Calculated with MACE-MPA-0 in MACE 0.3.16, the elastic constant C44, formation energy and minimum optical phonon frequency of 6 crystals that contain scandium are collected in the table below. From the formula alone follows the mean atomic mass, which is therefore not a calculated quantity.

| crystal | C44 (GPa) | formation energy (eV/atom) | mean atomic mass (u) | min. optical phonon at Γ (cm⁻¹) |
|---|---|---|---|---|
| LuSc2N3 (P-3m1) | 158 | -1.94 | 51.15 | 140.54 |
| ScHf4N5 (I4/m) | 136 | -1.89 | 82.90 | 103.80 |
| ScNb3Al12 (P4mm) | 82 | -0.36 | 40.47 | 80.35 |
| ScIn3O6 (P-3m1) | 61 | -2.11 | 48.54 | -75.06 |
| ScInO3 (cubic perovskite) | 28 | -2.00 | 41.55 | -228.35 |
| Sc2CuAgS4 (I-4) | 14 | -1.12 | 48.70 | 33.22 |

The highest elastic constant C44 in the table belongs to LuSc2N3 (158 GPa), the lowest to Sc2CuAgS4 (14 GPa). Crystals with a higher minimum optical phonon frequency mostly have a higher elastic constant C44 as well. Compare Sc2CuAgS4 and ScIn3O6. Although the minimum optical phonon frequency of Sc2CuAgS4 is higher (33.22 cm⁻¹ against -75.06 cm⁻¹), its elastic constant C44 (14 GPa) is lower than the 61 GPa of ScIn3O6. Phonon frequencies below zero in the table are imaginary frequencies written with a minus sign. They show that the structure, as given, is not stable.